# Point defects in crystals that contain tin, defect formation energy and density of states near the Fermi level

Here are 17 point defects in crystals that contain tin. Their defect formation energy and density of states near the Fermi level were calculated with PBEsol in GPAW.

| crystal | crystal structure | defect | defect formation energy (eV) | DOS within 0.4 eV of the Fermi level (states/eV per atom) |
|---|---|---|---|---|
| Ta3SnS6 | P6_3/mcm | Sn-on-S antisite, cell of 40 atoms | 3.35 | 0.32 |
| Cu3AuSn2Bi2 | P3m1 | Sn-on-Au antisite, cell of 32 atoms | 0.75 | 0.38 |
| CdSnSb2 | R3m | Cd-on-Sb antisite (next to 3 Cd and 1 Sn), cell of 28 atoms | 0.94 | 0.23 |
| HfSnTe2S2 | Imma | Sn-on-Hf antisite, cell of 24 atoms | 2.77 | 0.34 |
| CuPtSn2 | P-6m2 | Sn vacancy (next to 6 Pt), cell of 31 atoms | 2.89 | 0.41 |
| Sc3SnC | Pm-3m | Sc interstitial, cell of 36 atoms | 4.51 | 0.57 |
| Ge5Sn3 | P-43m | Sn vacancy, cell of 31 atoms | 2.40 | 0.28 |
| Si3Sn | C2/m | Sn-on-Si antisite (site 2 of 3), cell of 32 atoms | -0.34 | 0.20 |
| SiGe3Sn2 | P3m1 | O interstitial, cell of 25 atoms | -2.04 | 0.07 |
| Ti2SnB | P6_3/mmc | Ti interstitial, cell of 33 atoms | 4.35 | 0.46 |
| SnTe2 | Fd-3m | Sn-on-Te antisite, cell of 24 atoms | 0.05 | 0.51 |
| Si2Ge3Sn | P3m1 | Sn-on-Si antisite (site 2 of 2), cell of 24 atoms | 0.08 | 0.09 |
| SiGe2Sn | R3m | Ge-on-Si antisite (site 2 of 2), cell of 32 atoms | -0.14 | 0.09 |
| Si3Ge5Sn2 | R3m | Ge vacancy (site 5 of 5), cell of 29 atoms | 1.17 | 0.24 |
| Si2GeSnC2 | P3m1 | Cu interstitial, cell of 25 atoms | 2.18 | 0.17 |
| Si3Ge2Sn2C3 | P3m1 | Si-on-Ge antisite (3-fold site), cell of 30 atoms | -0.18 | 0.09 |
| TiCo2Sn | Heusler | Sn-on-Co antisite, cell of 32 atoms | 3.60 | 0.62 |

Where the defect formation energy is higher, the density of states near the Fermi level is mostly higher as well. Compare the Sn vacancy in Ge5Sn3 and the Sn-on-Te antisite in SnTe2: the defect formation energy of the Sn vacancy in Ge5Sn3 is higher (2.40 eV against 0.05 eV), while its density of states near the Fermi level is lower (0.28 states/eV per atom against 0.51 states/eV per atom). Split the table: the 7 crystals that contain silicon average 0.14 states/eV per atom in density of states near the Fermi level, the others 0.41 states/eV per atom.

Energies refer to neutral defects, and the pure elements serve as the reservoir for exchanged atoms.